Elastic constant C44, formation energy and elastic constant C11 of crystals of space group R-3m that contain copper, calculated

We calculated elastic constant C44, formation energy and elastic constant C11 for 10 crystals of space group R-3m that contain copper. The runs used MACE-MPA-0 in MACE. Results are in the table. Note on the mass column: it is taken from the formula and was not calculated.

```
crystal     C44 (GPa)  formation energy (eV/atom)  C11 (GPa)  mean atomic mass (u)
NaCu3O2           6.0                      −0.729         87                  40.9
TiCu             41.3                       0.088        160                  55.7
Mg2ZnCu3         36.5                      −0.176        142                  50.8
CuAg             31.7                       0.129        163                  85.7
ScAl3Cu2O8       55.6                      −2.462        265                  27.2
CuScO2           18.9                      −2.509        205                  35.1
Li4AlCu2Ag       12.3                      −0.084         86                  36.2
InCuO2           16.4                      −1.276        146                  52.6
Co2Ni2Cu         77.5                       0.037        353                  59.8
Ta2Al3Cu         96.0                      −0.306        319                  84.4
```

The elastic constant C44 ranges from 6.0 GPa for NaCu3O2 to 96.0 GPa for Ta2Al3Cu. Crystals with a higher elastic constant C11 mostly have a higher elastic constant C44 as well. Compare CuScO2 and TiCu. Elastic constant C11: 205 GPa and 160 GPa. Elastic constant C44: 18.9 GPa and 41.3 GPa. So CuScO2 has the higher elastic constant C11 but the lower elastic constant C44.